For 15 crystals of four elements, the band gaps were computed with HISS+SOC. The program used was the unnamed code. The table summarises the results. The crystal structures used here had previously been relaxed with r2SCAN. Only the mean atomic mass is not a calculated quantity here, as it follows from the formula.

| crystal | structure | mean atomic mass (u) | band gap (eV) |
|---|---|---|---|
| B5SbAs3P | R3m | 43 | 1.25 |
| Mg2ZnCd2Te5 | R3m | 98 | 1.97 |
| Cd2Ge2Sb3P | C2 | 96 | 0.51 |
| Hf2Co4SiGe3 | Amm2 | 84 | 0.00 |
| Mg2GaCuSe4 | I-42m | 62 | 2.62 |
| Mg2BeCd2Te5 | R3m | 92 | 2.30 |
| TaNbSi2C4 | P3m1 | 47 | 0.00 |
| ZrTaNbSi6 | P2 | 59 | 0.00 |
| ZnBeGe2N4 | I-4 | 34 | 4.71 |
| Cu2ZnSnSe4 | I-4 | 78 | 1.09 |
| TiNbAlW | P4mm | 88 | 0.00 |
| Al5SbAs3P | R3m | 51 | 1.02 |
| TaWSi2C4 | P3m1 | 59 | 0.00 |
| ZrTaMoSi6 | P2 | 60 | 0.00 |
| HgPbTeSe | Pmm2 | 154 | 0.27 |

Averaged over the 3 crystals that contain zinc, the band gap comes to 2.59 eV, compared with 0.66 eV for the others. For the crystals listed, mean atomic mass and band gap appear to be unrelated.